**Results for crystals of space group I-4m2: calculated effective electron mass and c-axis thermal expansion coefficient at 300 K**

Calculations with PBEsol in VASP 6.6.1 provided the effective electron mass and c-axis thermal expansion coefficient at 300 K of 9 crystals of space group I-4m2, which are presented in the following table.

| crystal | electron mass (mₑ) | c-axis thermal expansion coefficient at 300 K (×10⁻⁶/K) |
|---|---|---|
| Lu2VPO8 | 1.74 | 6.69 |
| YScP2O8 | 3.03 | 6.00 |
| LuScP2O8 | 2.89 | 5.79 |
| Y2AsPO8 | 0.64 | 5.41 |
| LuYP2O8 | 0.49 | 5.27 |
| AlB2As3 | 0.33 | 5.11 |
| B3AsN2 | 0.27 | 3.35 |
| B3PN2 | 0.41 | 2.66 |
| BaSrCu4O4 | 0.36 | -25.99 |

The data suggest a general tendency: where the c-axis thermal expansion coefficient at 300 K is larger, the effective electron mass is usually larger too. An exception is AlB2As3. Its c-axis thermal expansion coefficient at 300 K (5.11 ×10⁻⁶/K) is larger than that of B3PN2 (2.66 ×10⁻⁶/K), yet its effective electron mass, 0.33 mₑ, is smaller than the 0.41 mₑ of B3PN2. Among the crystals in the table, Lu2VPO8 has the largest c-axis thermal expansion coefficient at 300 K, at 6.69 ×10⁻⁶/K, and BaSrCu4O4 has the smallest c-axis thermal expansion coefficient at 300 K, at -25.99 ×10⁻⁶/K.